**Calculated band gap and ionisation energy of films that contain aluminium**

The table below gives the band gap and ionisation energy of 11 films that contain aluminium, as calculated with PBE in GPAW 26.7.0 with local orbitals. All structures used here were first relaxed with PBEsol.

```
crystal           crystal structure                     film  band gap (eV)  ionisation energy (eV)
GaAlN2(11-20)                  P3m1                    9.4 Å          2.369                    5.83
Al2GaInP4(010)                   Cm                    3.9 Å          2.084                    5.66
Al2GaP3(11-20)                 P3m1                    7.7 Å          1.349                    5.56
Al2GaInN4(010)                    –  12 Å, Ga at the surface          1.363                    5.53
Al4GaP5(100)                    I-4                   13.0 Å          0.850                    5.46
Al3Ga2As2P3(010)                 Cm                    7.8 Å          1.228                    5.34
Al2GaAsP2(010)                 Imm2                   11.7 Å          1.053                    5.23
InAlN2(010)                       –  12 Å, In at the surface          1.010                    5.10
Al3SbAs2(100)                  Imm2                    6.2 Å          0.146                    5.05
ScAl2InN4(010)                    –  12 Å, Sc at the surface          1.266                    3.57
YAl2InN4(010)                     –   12 Å, Y at the surface          0.972                    3.02
```

The highest ionisation energy in the table belongs to GaAlN2(11-20) (5.83 eV). The lowest is that of YAl2InN4(010) (3.02 eV). As a rule, the ionisation energy and the band gap rise together in this table, although individual crystals may depart from this. Compare Al4GaP5(100) and ScAl2InN4(010): the ionisation energy is higher for Al4GaP5(100) (5.46 eV against 3.57 eV), whereas the band gap of Al4GaP5(100) is smaller (0.850 eV against 1.266 eV). This does not follow the tendency. Averaged over the 7 crystals that contain gallium, the ionisation energy amounts to 5.52 eV. For the others, the average is 4.18 eV.